This table lists the volume per atom and density of states near the Fermi level of 15 crystals of three elements, calculated with vdW-DF-cx in SIESTA.

\begin{tabular}{lrr}
\hline
crystal & volume per atom (Å³) & DOS within 0.2 eV of the Fermi level (states/eV per atom) \\
\hline
WSiC2 (P-4m2) & 11.97 & 0.5 \\
AlNiCu2 (R-3m) & 12.09 & 0.6 \\
TiFe2Sn (Heusler) & 13.45 & 0.3 \\
NiPtMo6 (P4/mmm) & 14.68 & 0.8 \\
PtIrSi2 (Pmc2\_1) & 14.75 & 0.2 \\
Al6Co2Ni (P-3m1) & 15.12 & 0.6 \\
Al6Cu2Ru (I4/mmm) & 16.56 & 0.4 \\
TiNbSi (P3m1) & 16.96 & 0.7 \\
CuAg2Sn (Pmm2) & 17.27 & 0.3 \\
Zr3HfSi4 (Pm) & 17.38 & 0.3 \\
NbNiS4 (P-6m2) & 17.50 & 0.6 \\
TiWS4 (Cm) & 17.95 & 0.6 \\
Si6PbC (P1) & 19.12 & 0.2 \\
ZrCuPb2 (P4/nmm) & 21.51 & 0.5 \\
ZnCdTe2 (R-3m) & 25.60 & 0.4 \\
\hline
\end{tabular}

- Sorting by volume per atom doesn't bring the density of states near the Fermi level into any clear order here.
- ZnCdTe2 comes out on top for volume per atom with 25.60 Å³, while WSiC2 sits at the bottom with 11.97 Å³.
- NiPtMo6 and PtIrSi2 have nearly the same volume per atom (14.68 Å³ and 14.75 Å³), but clearly different values of density of states near the Fermi level: 0.8 states/eV per atom and 0.2 states/eV per atom.